### Crystals that contain selenium and their calculated longitudinal speed of sound and volume per atom

For 12 crystals that contain selenium, the table gives the longitudinal speed of sound and volume per atom as obtained from SevenNet-0 calculations carried out with SevenNet.

```
crystal       structure  longitudinal speed of sound (km/s)  volume per atom (Å³)
NaBiSeS          Pmn2_1                                 3.0                25.321
CdSe           wurtzite                                 3.4                29.973
Pb6SeS5            P2/m                                 3.2                27.607
CuAgHgSnSe4        Aem2                                 3.0                27.560
Li3LaSeC           P3m1                                 4.9                16.021
Ga2CuAgTeSe3         P1                                 3.5                25.583
ZrHf3Se8          P-4m2                                 4.0                23.565
Hg4TeSe3           P3m1                                 2.6                32.374
Cd2SeS             R-3m                                 3.9                22.280
Cd4Te2SeS            Pm                                 3.1                32.092
LiGaSe2           I-42d                                 3.6                24.251
Cd4TeSeS2          Amm2                                 3.4                29.529
```

As a rule, though not always, a crystal with a higher longitudinal speed of sound has a smaller volume per atom. The trend does not hold for CdSe and NaBiSeS. With 3.4 km/s, CdSe has the higher longitudinal speed of sound (against 3.0 km/s for NaBiSeS), but its volume per atom is larger: 29.973 Å³ against 25.321 Å³. The longitudinal speed of sound ranges from 2.6 km/s for Hg4TeSe3 to 4.9 km/s for Li3LaSeC.